**Mean nearest-neighbour distance and elastic constant C12 of crystals that contain indium**

Listed below are 14 crystals that contain indium together with their mean nearest-neighbour distance and elastic constant C12, as obtained from calculations with SevenNet-l3i5 in SevenNet 0.13.0.

```
crystal	mean nearest-neighbour distance (Å)	C12 (GPa)
In6As5P (P3m1)	2.6527	35
In2SbAs (P-4m2)	2.7619	25
AlInMo6 (Pm-3)	2.5328	181
InTlP2 (R3m)	2.5887	27
HfZnIn2O6 (P-6m2)	2.0641	177
Ca3In2 (P4/mbm)	3.3335	22
In2CO (P-6m2)	2.2557	107
Ga2InN3 (P6_3mc)	1.9927	111
ScZnInO4 (R3m)	2.0540	133
AlGa3In2N6 (P3m1)	1.9813	102
ScInSe3 (R-3c)	2.6031	43
In2AsP (P-4m2)	2.6166	26
Sc2GaInS6 (R3)	2.5015	61
Al2GaInSe6 (R3)	2.5481	59
```

Crystals with a higher elastic constant C12 tend to have a smaller mean nearest-neighbour distance, although the relation is not strict. A counterexample is provided by AlInMo6 and AlGa3In2N6. The former has the higher elastic constant C12, 181 GPa as opposed to 102 GPa, but the larger mean nearest-neighbour distance, 2.5328 Å as opposed to 1.9813 Å. The mean nearest-neighbour distance ranges from 1.9813 Å for AlGa3In2N6 to 3.3335 Å for Ca3In2.